## Table of band gap and ionisation energy for sheets that contain iodine

Calculations with LDA in VASP gave the band gap and ionisation energy of 9 sheets that contain iodine, which are collected in the table below. The crystal structures had been relaxed with PBE+D3(BJ) before these calculations were made.

| crystal | form | band gap (eV) | ionisation energy (eV) |
|---|---|---|---|
| BiI3 | 2 layers | 2.32 | 6.6 |
| LaYI2O2 | 2 layers | 3.42 | 6.5 |
| CaPb3I8 | 2 layers | 2.57 | 6.5 |
| BiSbS2I2 | 2 layers | 1.51 | 6.4 |
| AsI3 | single layer | 2.14 | 6.4 |
| CdGeI4 | 3 layers | 1.72 | 6.0 |
| Ga2Te2ICl | 4 layers | 1.37 | 5.8 |
| Bi2PICl2 | 2 layers | 0.96 | 5.3 |
| CuI | 2 layers | 1.70 | 5.0 |

The table showed a tendency for the ionisation energy to be higher in crystals where the band gap was larger. This tendency did not hold for CuI and Ga2Te2ICl. Although CuI had the larger band gap (1.70 eV against 1.37 eV), its ionisation energy of 5.0 eV was lower than the 5.8 eV of Ga2Te2ICl. The ionisation energy ranged from 5.0 eV for CuI to 6.6 eV for BiI3.